For this report, the density of states near the Fermi level and degree of spin polarisation near the Fermi level of 10 crystals of three elements were calculated with LDA using FLEUR, and the results are collected in the following table. Before these calculations, the structures of the crystals had been relaxed with a different method, PBE.

```
crystal,structure,DOS within 0.2 eV of the Fermi level (states/eV per atom),degree of spin polarisation (%)
VMnP2,P-3m1,0.82,7
CaMn3Te4,P-3m1,0.74,8
MnFe2Co,P2/m,1.57,19
V3InN4,Pm-3m,0.90,42
FeCoPt,I4mm,1.23,51
Fe2CoPt,R3m,1.10,57
Mn6SiGe,P4/mmm,1.20,60
Co2NiAg,P4mm,1.08,66
FeCoPd2,Pmm2,0.95,68
SrCoO3,cubic perovskite,0.69,75
```

The degree of spin polarisation near the Fermi level does not follow the density of states near the Fermi level in any obvious pattern across this set of crystals. Taking only the 4 crystals that contain manganese, the mean degree of spin polarisation near the Fermi level is 24 %, while for the remaining crystals it is 60 %. The two ends of the range of degree of spin polarisation near the Fermi level are SrCoO3, with the highest degree of spin polarisation near the Fermi level of 75 %, and VMnP2, with the lowest degree of spin polarisation near the Fermi level of 7 %.